## Lutetium-doped crystals: distance to the site's neighbours, density of states near the Fermi level and substitution energy

Listed below are 12 lutetium-doped crystals. For each, the distance to the site's neighbours, density of states near the Fermi level and substitution energy were obtained by calculation with PBEsol in the unnamed code.

| crystal | crystal structure | defect | mean distance to neighbours (Å) | DOS within 0.4 eV of the Fermi level (states/eV per atom) | substitution energy (eV) |
|---|---|---|---|---|---|
| Y3Ge5 | P-62c | Lu-doped, cell of 32 atoms | 3.062 | 0.307 | 0.374 |
| YB4 | P4/mbm | Lu-doped, cell of 40 atoms | 2.788 | 0.115 | 0.373 |
| YGe3 | Cmcm | Lu-doped, cell of 32 atoms | 2.969 | 0.328 | 0.287 |
| YAlRu3Si | P-6m2 | Lu-doped, cell of 36 atoms | 3.291 | 0.923 | 0.235 |
| YC2 | I4/mmm | Lu-doped, cell of 24 atoms | 2.561 | 0.251 | 0.184 |
| MoP | WC type | Lu-doped, cell of 36 atoms | 2.539 | 0.416 | 0.018 |
| LaBC | I4mm | Lu-doped, cell of 24 atoms | 2.703 | 0.341 | -0.275 |
| GdCo5 | P6/mmm | Lu-doped, cell of 36 atoms | 2.971 | 1.462 | -0.305 |
| ThPt2 | cubic Laves | Lu-doped, cell of 24 atoms | 3.214 | 0.657 | -0.460 |
| MoN | P6_3/mmc | Lu-doped, cell of 32 atoms | 2.264 | 0.402 | -1.817 |
| VO2 | P4_2/mnm | Lu-doped, cell of 24 atoms | 2.145 | 0.465 | -1.826 |
| Pt | fcc | Lu-doped, cell of 36 atoms | 2.792 | 1.370 | -3.796 |

The density of states near the Fermi level and the substitution energy tend to move in opposite directions across the table. Of Lu-doped YAlRu3Si and Lu-doped MoN, it is Lu-doped YAlRu3Si that has the higher density of states near the Fermi level (0.923 states/eV per atom, against 0.402 states/eV per atom for Lu-doped MoN). Its substitution energy, however, is higher: 0.235 eV against -1.817 eV. Of all crystals listed, Lu-doped Y3Ge5 has the highest substitution energy (0.374 eV) and Lu-doped Pt the lowest (-3.796 eV). The 5 crystals that contain yttrium have a mean substitution energy of 0.291 eV. For the remaining crystals the mean is -1.209 eV. Only neutral defects are treated, and the pure elements serve as the source and sink of the exchanged atoms.